**Calculated longitudinal speed of sound, Poisson's ratio and bulk modulus of crystals that contain scandium**

Listed below are 14 crystals that contain scandium together with their longitudinal speed of sound, Poisson's ratio and bulk modulus. Each value comes from a calculation with PBE in GPAW.

```json
[
  {"crystal": "Sc3AlC", "structure": "Pm-3m", "longitudinal speed of sound (km/s)": 8.2, "Poisson's ratio": 0.1736, "bulk modulus (GPa)": 101.61},
  {"crystal": "ScAl3N4", "structure": "Pm-3m", "longitudinal speed of sound (km/s)": 10.9, "Poisson's ratio": 0.1829, "bulk modulus (GPa)": 230.66},
  {"crystal": "Rb2KScH6", "structure": "Fm-3m", "longitudinal speed of sound (km/s)": 4.0, "Poisson's ratio": 0.2275, "bulk modulus (GPa)": 18.74},
  {"crystal": "LiScCoH5", "structure": "P4/nmm", "longitudinal speed of sound (km/s)": 5.9, "Poisson's ratio": 0.1998, "bulk modulus (GPa)": 49.57},
  {"crystal": "Sc2PI3", "structure": "P4/mmm", "longitudinal speed of sound (km/s)": 4.2, "Poisson's ratio": 0.2509, "bulk modulus (GPa)": 45.41},
  {"crystal": "ScCuTe2", "structure": "P3m1", "longitudinal speed of sound (km/s)": 3.8, "Poisson's ratio": 0.3141, "bulk modulus (GPa)": 54.17},
  {"crystal": "Li2ScBiS4", "structure": "C2/m", "longitudinal speed of sound (km/s)": 4.3, "Poisson's ratio": 0.2569, "bulk modulus (GPa)": 43.44},
  {"crystal": "ScAl2", "structure": "cubic Laves", "longitudinal speed of sound (km/s)": 7.8, "Poisson's ratio": 0.1895, "bulk modulus (GPa)": 88.47},
  {"crystal": "ScAlN2", "structure": "P3m1", "longitudinal speed of sound (km/s)": 8.6, "Poisson's ratio": 0.3186, "bulk modulus (GPa)": 159.52},
  {"crystal": "ScSi3", "structure": "Cu3Au type", "longitudinal speed of sound (km/s)": 6.7, "Poisson's ratio": 0.2991, "bulk modulus (GPa)": 95.08},
  {"crystal": "ScGaF6", "structure": "R-3", "longitudinal speed of sound (km/s)": 4.1, "Poisson's ratio": 0.0363, "bulk modulus (GPa)": 19.71},
  {"crystal": "ScCd", "structure": "CsCl type", "longitudinal speed of sound (km/s)": 4.4, "Poisson's ratio": 0.2903, "bulk modulus (GPa)": 68.24},
  {"crystal": "ScGa3", "structure": "Cu3Au type", "longitudinal speed of sound (km/s)": 4.5, "Poisson's ratio": 0.2845, "bulk modulus (GPa)": 73.13},
  {"crystal": "Sc3In", "structure": "Cu3Au type", "longitudinal speed of sound (km/s)": 4.9, "Poisson's ratio": 0.2713, "bulk modulus (GPa)": 61.31}
]
```

The longitudinal speed of sound and the bulk modulus mostly move in the same direction. A crystal with a higher longitudinal speed of sound usually also has a higher bulk modulus. Compare LiScCoH5 and ScCd: the longitudinal speed of sound is higher for LiScCoH5 (5.9 km/s as opposed to 4.4 km/s), yet the bulk modulus of LiScCoH5 is lower, at 49.57 GPa against 68.24 GPa. The mean bulk modulus is 145.06 GPa for the 4 crystals that contain aluminium, and 52.88 GPa for all the others.